For 7 crystals of space group P2_1/m that contain nitrogen, the band gaps were calculated with mBJ using VASP 6.6.1, and the results are gathered in the following table. Structural relaxation had been performed earlier with PBE, and the resulting crystal structures were used as they were. The mean atomic mass listed in the table is not a result of the calculations but follows directly from the chemical formula.

```
crystal      band gap (eV)  mean atomic mass (u)
BaTeCNCl               3.3                  65.3
Sc3AlN4                1.3                  27.2
BaCSNCl                5.1                  46.2
BaSrZn2N2F2            2.5                  52.7
Sc3InN4                1.8                  38.2
BaCNClO                6.9                  43.0
Si2GeN4                4.8                  26.4
```

The largest band gap in the table is found for BaCNClO, namely 6.9 eV, and the smallest for Sc3AlN4, namely 1.3 eV. No clear relation between the mean atomic mass and the band gap emerges from these results. For the 3 crystals that contain chlorine, the band gap averages 5.1 eV, whereas for the remaining crystals it averages 2.6 eV.